Here we report the mean nearest-neighbour distance and minimum direct gap for 10 single layers, all calculated with PBEsol using CP2K.

| crystal | mean nearest-neighbour distance (Å) | minimum direct gap (eV) |
|---|---|---|
| GaGeSbTe4 | 2.9084 | 0.416 |
| InSbTe2Se | 2.9001 | 0.846 |
| ScInTe2S | 2.7562 | 1.088 |
| Ga2TeSe | 2.5067 | 1.124 |
| CrWO6 | 1.7113 | 1.213 |
| CrMoO6 | 1.7046 | 1.435 |
| HfSe2 | 2.6668 | 1.457 |
| HfS2 | 2.5300 | 2.053 |
| BN | 1.4510 | 4.579 |
| HfO2 | 2.0800 | 5.318 |

A larger minimum direct gap generally goes with a smaller mean nearest-neighbour distance in this table. Compare HfS2 with CrWO6: HfS2 has a larger minimum direct gap (2.053 eV against 1.213 eV), and still its mean nearest-neighbour distance is larger (2.5300 Å against 1.7113 Å).